The following table gathers calculated density and band gap for 14 crystals that contain lead. The calculations were performed in VASP 6.6.1 at the RPBE level.

<table>
<tr><th>crystal</th><th>density (g/cm³)</th><th>band gap (eV)</th></tr>
<tr><td>ZrHfPb2O6 (P4mm)</td><td>8.547</td><td>2.3</td></tr>
<tr><td>ZrHfPb2O6 (R3m)</td><td>8.503</td><td>3.2</td></tr>
<tr><td>HfAl2PbO6 (P4/mmm)</td><td>8.363</td><td>2.2</td></tr>
<tr><td>PbTe (rock salt)</td><td>7.590</td><td>1.0</td></tr>
<tr><td>PbF2 (fluorite)</td><td>7.404</td><td>4.5</td></tr>
<tr><td>Pb7Se3S4 (R-3m)</td><td>7.326</td><td>0.7</td></tr>
<tr><td>Pb7Se3S4 (R3m)</td><td>7.325</td><td>0.7</td></tr>
<tr><td>Ni3SnPbS2 (R-3m)</td><td>7.300</td><td>0.0</td></tr>
<tr><td>SrTi2PbO6 (Fm-3m)</td><td>6.374</td><td>1.8</td></tr>
<tr><td>HgPbSe2 (P3m1)</td><td>6.295</td><td>0.3</td></tr>
<tr><td>TiAl2PbO6 (I-42m)</td><td>6.272</td><td>1.1</td></tr>
<tr><td>Pb2TeSe (P3m1)</td><td>5.983</td><td>1.3</td></tr>
<tr><td>Ge2SnPb (R3m)</td><td>5.930</td><td>0.0</td></tr>
<tr><td>Si3Sn2Pb3 (P3m1)</td><td>5.883</td><td>0.0</td></tr>
</table>

The band gap and the density broadly rise together: where the one is larger, the other is usually higher as well. Compare Pb2TeSe with Ni3SnPbS2. With 1.3 eV against 0.0 eV, Pb2TeSe has a larger band gap, yet its density of 5.983 g/cm³ is lower than the 7.300 g/cm³ of Ni3SnPbS2.

As a rule, RPBE slightly overestimates volumes, which leads to densities that are somewhat too low.